The following table contains calculated values of the longitudinal speed of sound and volume per atom for 8 crystals that contain lead. The calculations were performed in SevenNet 0.13.0 with SevenNet-0. The values of mean atomic mass were taken from the formulas and are not outputs of the calculations.

```
crystal              mean atomic mass (u)  longitudinal speed of sound (km/s)  volume per atom (Å³)
MgPbSe2 (R-3m)                      97.36                                 3.9                 25.32
Nb2PbS (Imm2)                      106.27                                 4.3                 19.36
PbSnS2 (P4/mmm)                     97.51                                 3.6                 25.96
BaPb3HF7 (Amm2)                     74.41                                 3.4                 18.39
Sn4Pb2Te3Se3 (P2/m)                125.75                                 3.0                 31.06
Sr2TiPbO6 (P4/mmm)                  52.63                                 6.1                 13.96
Ba2TiPbO6 (Amm2)                    62.57                                 4.9                 15.30
MoSnPbO6 (P312)                     57.54                                 4.3                 15.14
```

The longitudinal speed of sound ranges from 3.0 km/s for Sn4Pb2Te3Se3 to 6.1 km/s for Sr2TiPbO6. The data indicate that longitudinal speed of sound and volume per atom tend to move in opposite directions. A higher longitudinal speed of sound is mostly accompanied by a smaller volume per atom. One exception is MgPbSe2, compared with BaPb3HF7. Although the longitudinal speed of sound of MgPbSe2 is higher (3.9 km/s against 3.4 km/s), its volume per atom (25.32 Å³) is larger than that of BaPb3HF7 (18.39 Å³).